Listed below are the density and volume per atom of 12 crystals that contain silicon, as calculated with PBE in VASP 6.6.1. The column with the mean atomic mass needs no calculation, since the formula alone determines it.

```json
[
  {"crystal": "BaNaLi4Si2 (P2_1/m)", "density (g/cm³)": 2.196, "volume per atom (Å³)": 23.08, "mean atomic mass (u)": 31},
  {"crystal": "Ca2Si3C (R32)", "density (g/cm³)": 2.723, "volume per atom (Å³)": 17.93, "mean atomic mass (u)": 29},
  {"crystal": "SiSn (Fmmm)", "density (g/cm³)": 4.168, "volume per atom (Å³)": 29.24, "mean atomic mass (u)": 73},
  {"crystal": "SiGe (Iba2)", "density (g/cm³)": 4.181, "volume per atom (Å³)": 20.00, "mean atomic mass (u)": 50},
  {"crystal": "Si3Ge3N8 (Cc)", "density (g/cm³)": 4.212, "volume per atom (Å³)": 11.66, "mean atomic mass (u)": 30},
  {"crystal": "MgZr3Si4 (Imm2)", "density (g/cm³)": 4.765, "volume per atom (Å³)": 17.87, "mean atomic mass (u)": 51},
  {"crystal": "Si2GeSn (P4/mmm)", "density (g/cm³)": 5.019, "volume per atom (Å³)": 20.47, "mean atomic mass (u)": 62},
  {"crystal": "ZrTi2MoSi4 (Pm)", "density (g/cm³)": 5.326, "volume per atom (Å³)": 15.40, "mean atomic mass (u)": 49},
  {"crystal": "Nb2Ni2Si3Ge (Pm)", "density (g/cm³)": 6.607, "volume per atom (Å³)": 14.46, "mean atomic mass (u)": 58},
  {"crystal": "Hf3SiO8 (Immm)", "density (g/cm³)": 8.332, "volume per atom (Å³)": 11.49, "mean atomic mass (u)": 58},
  {"crystal": "TaNbSi2 (Cmmm)", "density (g/cm³)": 8.648, "volume per atom (Å³)": 15.84, "mean atomic mass (u)": 83},
  {"crystal": "TaSi2 (P6_222)", "density (g/cm³)": 8.949, "volume per atom (Å³)": 14.67, "mean atomic mass (u)": 79}
]
```

The largest volume per atom in the table belongs to SiSn, with 29.24 Å³, and the smallest to Hf3SiO8, with 11.49 Å³. The volume per atom and the density tend to move in opposite directions: where the volume per atom is larger, the density is usually lower. An exception: TaNbSi2 has a volume per atom of 15.84 Å³ and Si3Ge3N8 one of 11.66 Å³, so the volume per atom of TaNbSi2 is larger. Even so, the density of TaNbSi2 (8.648 g/cm³) is higher than that of Si3Ge3N8 (4.212 g/cm³). Although TaNbSi2 has the larger volume per atom, it is the denser of the two. The reason is that its atoms are heavier on average: 83 u against 30 u for Si3Ge3N8. Density is mean atomic mass over volume per atom, so the heavier atoms more than make up for the extra room. Si3Ge3N8 and Hf3SiO8 have nearly the same volume per atom (11.66 Å³ and 11.49 Å³), but clearly different values of the density: 4.212 g/cm³ and 8.332 g/cm³.